The table below lists the lattice parameter a and minimum direct gap of 6 crystals of space group P3m1 that contain germanium, as calculated with LAK in VASP 6.6.1.

```
crystal  a (Å)  minimum direct gap (eV)
Si3GeC4  3.132                    4.166
Si2Ge    3.929                    1.813
Si5Ge7   3.974                    0.792
Si4GeSn  4.045                    0.790
SiGe5    4.052                    0.711
SiGe7    4.053                    0.488
```

The lattice parameters a range from 3.132 Å for Si3GeC4 to 4.053 Å for SiGe7. When sorted by minimum direct gap, the crystals appear in exactly the reverse of their order by lattice parameter a.